A survey of change in volume per atom and distance to the site's neighbours in point defects in crystals that contain silicon

For 20 point defects in crystals that contain silicon, we collect here the change in volume per atom and distance to the site's neighbours as calculated with PET-OMAD-S using UPET 0.3.1.

| crystal | crystal structure | defect | change in volume (%) | mean distance to neighbours (Å) |
|---|---|---|---|---|
| Si3Ge4C | R3m | Sn-doped, cell of 32 atoms | 2.1 | 2.486 |
| Si7Ge3 | R3m | Al-doped, cell of 30 atoms | 1.0 | 2.435 |
| Ti3Co3SiGe2 | P-6 | Ga-doped, cell of 27 atoms | 0.1 | 2.478 |
| Si3Ge | R3m | Ga-doped, cell of 48 atoms | 0.1 | 2.372 |
| WSi2 | I4/mmm | Mo-doped, cell of 27 atoms | −0.1 | 2.609 |
| BeSiCO | Pmm2 | P-doped, cell of 32 atoms | 5.0 | 2.082 |
| Si4Sn | R-3m | Ga-doped, cell of 30 atoms | 0.4 | 2.424 |
| Si2Sn | F222 | 10% Bi, +1.6% biaxial strain in the (110) plane | 0.6 | 2.692 |
| Ti2PtIrSi4 | Pm | 12.5% Sc | 1.0 | 2.662 |
| Si3SnC4 | P3m1 | As-doped, −1.5% biaxial strain in the (0001) plane, cell of 32 atoms | 2.0 | 2.191 |
| Si5Sn | C2/m | 16.7% In | 0.0 | 2.530 |
| BeAg2SiS4 | I-4 | B-doped, cell of 40 atoms | −2.2 | 1.938 |
| Si | diamond | 6.25% P | −0.9 | 2.356 |
| TiNbSi4 | Amm2 | 25% Ge | 2.9 | 2.617 |
| BaSi2 | Pnma | O-doped, cell of 24 atoms | −0.8 | 1.925 |
| TaSi5C6 | P3m1 | 4.17% P | 2.3 | 2.172 |
| NiSi | Pmmn | 12.5% Al | 0.9 | 2.416 |
| PdSi | P2_13 | As-doped, cell of 32 atoms | 1.2 | 2.829 |
| HfSiC2 | P6_3mc | Al-doped, +0.8% biaxial strain in the (0001) plane, cell of 32 atoms | 0.1 | 2.073 |
| Si3Sn | C2/m | Bi-doped, cell of 32 atoms | 0.8 | 2.719 |

Knowing the change in volume per atom of a crystal here tells us little about its distance to the site's neighbours. Among these crystals, P-doped BeSiCO has the largest change in volume per atom at 5.0 %, while B-doped BeAg2SiS4 has the smallest at −2.2 %. The mean change in volume per atom is 2.3 % among the 5 crystals that contain carbon and 0.3 % among the rest.